Comparing crystals of space group Pmmm by density, volume per atom and formation energy

In this example, CP2K 2026.2 and PBE were used to calculate the density, volume per atom and formation energy for 7 crystals of space group Pmmm, and the results are collected in the table below. Only the mean atomic mass is not calculated here. It is simply derived from the formula of each crystal.

| crystal | density (g/cm³) | volume per atom (Å³) | mean atomic mass (u) | formation energy (eV/atom) |
|---|---|---|---|---|
| Si2GeSnO8 | 5.4 | 9.710 | 31.29 | -1.816 |
| TiTa5C6 | 12.9 | 10.960 | 85.39 | -0.795 |
| Ti4Si3Ge | 4.8 | 15.027 | 43.54 | -0.505 |
| ZrTiNb2Si4 | 5.6 | 16.228 | 54.66 | -0.448 |
| ZrTi2VGe4 | 6.6 | 16.717 | 66.05 | -0.389 |
| Ti4TaNbAl9Mo | 5.2 | 16.099 | 50.26 | -0.343 |
| Ti4TaAl9Mo2 | 5.3 | 15.873 | 50.45 | -0.318 |

A quick scan shows that the volume per atom ranges from 9.710 Å³ for Si2GeSnO8 up to 16.717 Å³ for ZrTi2VGe4. One trend stands out: when the formation energy is higher, the volume per atom is in most cases larger too. Looking closely, Ti4TaAl9Mo2 and ZrTiNb2Si4 do not fit the pattern. The formation energy is -0.318 eV/atom for Ti4TaAl9Mo2 and -0.448 eV/atom for ZrTiNb2Si4, while the volume per atom is 15.873 Å³ for Ti4TaAl9Mo2 and 16.228 Å³ for ZrTiNb2Si4, so the volume per atom of Ti4TaAl9Mo2 is smaller.

One caution: a calculation like this cannot show that all of these crystals can be made, and some of them exist only on paper.